This table brings together 16 crystals of three elements and reports their mean nearest-neighbour distance and density, which we compute with CHGNet 0.3.0 in the chgnet package. The mean atomic mass does not come from the calculations but follows directly from the formula.

| crystal | structure | mean nearest-neighbour distance (Å) | density (g/cm³) | mean atomic mass (u) |
|---|---|---|---|---|
| CsCaBr3 | cubic perovskite | 3.13 | 3.554 | 83 |
| TiVO4 | Pmn2_1 | 1.89 | 3.855 | 27 |
| ZnCu3S4 | P-43m | 2.27 | 4.358 | 48 |
| CdZnS2 | P-4m2 | 2.42 | 4.362 | 60 |
| AlGa2As3 | I-4m2 | 2.49 | 4.559 | 65 |
| In4As3P | P-43m | 2.62 | 5.145 | 89 |
| InAlN2 | R3m | 1.97 | 5.309 | 42 |
| GaIn3N4 | R3m | 2.10 | 6.509 | 59 |
| GaIn3N4 | Cm | 2.07 | 6.551 | 59 |
| LiTaO3 | R-3c | 2.00 | 7.115 | 47 |
| WSiO4 | Pmmm | 1.85 | 7.464 | 46 |
| LaNi2Ge2 | I4/mmm | 2.57 | 7.616 | 80 |
| TiFe2Sn | Heusler | 2.62 | 8.361 | 70 |
| NiPdGe2 | P2_1/m | 2.42 | 8.436 | 78 |
| ZrHf3O8 | Cmmm | 2.20 | 9.488 | 63 |
| GdPtBi | half-Heusler | 2.95 | 11.843 | 187 |

Of all entries, CsCaBr3 shows the largest mean nearest-neighbour distance (3.13 Å), while WSiO4 shows the smallest (1.85 Å). The mean atomic mass and the mean nearest-neighbour distance mostly rise together in this table. Compare GaIn3N4 (R3m) with ZnCu3S4: the mean atomic mass of GaIn3N4 (R3m), 59 u, exceeds that of ZnCu3S4, 48 u, yet the mean nearest-neighbour distance of GaIn3N4 (R3m), 2.10 Å, is smaller than the 2.27 Å of ZnCu3S4.